## Calculated maximum shift of a host atom and outward shift of the neighbours of point defects in crystals that contain germanium

Each of the 8 point defects in crystals that contain germanium in the table was calculated with Tersoff in LAMMPS, and the columns give the resulting maximum shift of a host atom and outward shift of the neighbours.

<table>
<tr><th>crystal</th><th>crystal structure</th><th>defect</th><th>max. shift of a host atom (Å)</th><th>mean outward shift of neighbours (Å)</th></tr>
<tr><td>SiGe</td><td>Pmm2</td><td>Ge vacancy (next to 1 Ge and 3 Si), cell of 31 atoms</td><td>0.194</td><td>0.17</td></tr>
<tr><td>Si5Ge</td><td>P3m1</td><td>Si vacancy (site 9 of 10), cell of 47 atoms</td><td>0.832</td><td>0.18</td></tr>
<tr><td>Si3Ge</td><td>Pmma</td><td>Ge vacancy, cell of 31 atoms</td><td>0.188</td><td>0.18</td></tr>
<tr><td>Si3Ge7</td><td>R3m</td><td>Si vacancy (site 3 of 3), cell of 29 atoms</td><td>0.165</td><td>0.16</td></tr>
<tr><td>Si2Ge3</td><td>R3m</td><td>Si vacancy (site 3 of 4), cell of 29 atoms</td><td>2.456</td><td>-0.59</td></tr>
<tr><td>Si3Ge13</td><td>Cm</td><td>Ge vacancy (site 12 of 13), cell of 31 atoms</td><td>2.532</td><td>-0.64</td></tr>
<tr><td>Si2Ge</td><td>P3m1</td><td>Ge vacancy (next to 4 Ge), cell of 47 atoms</td><td>0.136</td><td>0.06</td></tr>
<tr><td>Si5Ge9</td><td>R3m</td><td>Ge-on-Si antisite (site 2 of 5), cell of 42 atoms</td><td>0.037</td><td>0.03</td></tr>
</table>

Of all entries, the Ge vacancy in Si3Ge13 has the largest maximum shift of a host atom, 2.532 Å, and the Ge-on-Si antisite in Si5Ge9 the smallest, 0.037 Å. The data give no sign of a clear connection between maximum shift of a host atom and outward shift of the neighbours.